Crystals with the wurtzite structure: lattice parameter c and elastic constant C33

For 8 crystals with the wurtzite structure, the table lists lattice parameter c and elastic constant C33 as calculated at the PET-OMAD-S+D3(BJ) level in UPET.

```
crystal   c (Å)  C33 (GPa)
CdTe     7.4470      72.17
ZnO      5.1863     221.01
CdS      6.6556      97.99
InN      5.6849     220.36
InP      6.7512     130.18
InSb     7.4862      77.15
AlSb     7.0658     103.87
InAs     6.9899     105.88
```

On the whole, the elastic constant C33 falls as the lattice parameter c rises, though not for every pair. InAs goes against this. Its lattice parameter c is larger than that of CdS (6.9899 Å against 6.6556 Å), yet its elastic constant C33 is higher (105.88 GPa against 97.99 GPa). I find a steady decrease in elastic constant C33 as one element moves down its group: InN 220.36 GPa, InP 130.18 GPa, InAs 105.88 GPa, InSb 77.15 GPa. Of all entries, ZnO shows the highest elastic constant C33 (221.01 GPa) and CdTe the lowest (72.17 GPa).